### Calculated mean nearest-neighbour distance, electron affinity and ionisation energy of films that contain nitrogen

The table below collects the mean nearest-neighbour distance, electron affinity and ionisation energy of 13 films that contain nitrogen, all of which were calculated with PBE in the unnamed code.

```
crystal,crystal structure,film,mean nearest-neighbour distance (Å),electron affinity (eV),ionisation energy (eV)
AlIn2As2N(100),Imm2,7.7 Å,2.2899,4.63,4.8
Y2Sc3AlN6(010),C2/m,14.6 Å,2.1673,2.36,2.9
YScInN3(010),Imm2,7.1 Å,2.2947,2.69,3.9
Al2Ga2AsN3(010),Cm,5.1 Å,1.9420,4.08,5.2
Al5P3N2(11-20),R3m,5.4 Å,2.0952,4.58,5.3
YScAlInN4(010),Cm,8.8 Å,1.9961,2.83,4.1
SiGeSnN4(010),P2_1/m,7.9 Å,1.7886,5.49,5.7
AlIn4Sb3N2(11-20),R3m,8.3 Å,2.3916,4.35,4.5
Mg2ZnSi3N6(010),Cm,13.8 Å,1.7791,3.34,4.5
ZnSiN2(11-20),P3m1,4.6 Å,1.7613,4.44,5.6
ZrTiN2O(010),Cc,8.1 Å,1.9618,3.94,5.7
Y3In2N5(11-20),R-3m,5.2 Å,2.1938,3.45,3.5
YScN2(001),–,"9 Å, Y at the surface",2.2510,2.15,2.2
```

Looking across the table, the electron affinity is mostly larger where the ionisation energy is higher, even if this does not hold for every pair of crystals. ZrTiN2O(010) runs against this tendency: its ionisation energy of 5.7 eV is higher than that of AlIn2As2N(100) (4.8 eV), yet its electron affinity, 3.94 eV, is smaller than the 4.63 eV found for AlIn2As2N(100).

Within this set, SiGeSnN4(010) has the largest electron affinity, at 5.49 eV, whereas YScN2(001) has the smallest electron affinity, at 2.15 eV. Averaging the electron affinity separately gives 2.51 eV for the 4 crystals that contain scandium and 4.26 eV for the rest of the table.